Calculated values of density and mean nearest-neighbour distance are reported here for 11 crystals of space group Pm. All calculations used PET-OMat-S as implemented in UPET 0.3.1.

| crystal | density (g/cm³) | mean nearest-neighbour distance (Å) |
|---|---|---|
| Co2Ag3PdSn2 | 9.71 | 2.682 |
| Pd5Pt3Si4Ge4 | 9.88 | 2.472 |
| NiPdPt2Ge4 | 10.93 | 2.471 |
| Ti3NiSi4 | 4.59 | 2.432 |
| Ni2PdIrSi4 | 8.08 | 2.354 |
| Ni2PtRuSi4 | 8.22 | 2.340 |
| Na2SbH2Cl | 2.44 | 2.271 |
| GaInAsN | 5.81 | 2.187 |
| Na2PH2Cl | 1.69 | 2.104 |
| Sc2ZnSnN4 | 4.79 | 2.072 |
| Mg2CdCoO4 | 4.41 | 2.012 |

Crystals with a larger mean nearest-neighbour distance tend to have a higher density as well. Compared with Sc2ZnSnN4, Na2SbH2Cl has a larger mean nearest-neighbour distance (2.271 Å against 2.072 Å) but a lower density (2.44 g/cm³ against 4.79 g/cm³), contrary to the tendency. Averaged over the 4 entries that contain palladium, the density is 9.65 g/cm³, compared with 4.56 g/cm³ for the rest. The density ranges from 1.69 g/cm³ for Na2PH2Cl to 10.93 g/cm³ for NiPdPt2Ge4.